The table lists the elastic constant C12, density and elastic constant C44 of 17 crystals that contain carbon, as calculated at the PBEsol level with the unnamed plane-wave code.

```
crystal             C12 (GPa)  density (g/cm³)  C44 (GPa)
Nb4CN3 (P4/mmm)         310.8            8.308        109
LuB2C2 (P4/mbm)         247.6            7.736         88
W2MoC3 (P-6m2)          244.5           13.500        305
HfTi2CN2 (I4mm)         192.5            8.421        169
Ta4SiC3 (P6_3/mmc)      192.4           13.384        236
Nb6CN2 (P-31m)          181.4            8.239        141
TiC (zinc blende)       163.4            3.867         56
ZrTa6C7 (R-3m)          161.1           13.402        265
TaNbC (P-3m1)           159.2           11.535         89
Si2GeC (P-4m2)          134.6            3.929         93
Ti3MoC4 (I4/mmm)        127.5            6.038        193
TiVMoC2 (R3m)           104.2            6.671        112
Ti7TaC4 (R3m)           100.9            5.963         63
TaAlMoC (P-6m2)          87.0            9.626        153
Sn5C3 (P-43m)            70.8            6.522         40
Ge3C (P-3m1)             49.8            5.491         46
Ca3MgC4N8 (R-3m)         39.3            2.371          7
```

The extremes of the density are given by W2MoC3 with 13.500 g/cm³ at the upper end and by Ca3MgC4N8 with 2.371 g/cm³ at the lower end. A higher elastic constant C44 is, in most cases, accompanied by a higher density. Ti3MoC4 goes against this: its elastic constant C44 is higher than that of TaNbC (193 GPa against 89 GPa), yet its density is lower (6.038 g/cm³ against 11.535 g/cm³). Averaged over the 5 crystals that contain tantalum, the density is 10.782 g/cm³. For the remaining crystals, the average is 6.758 g/cm³.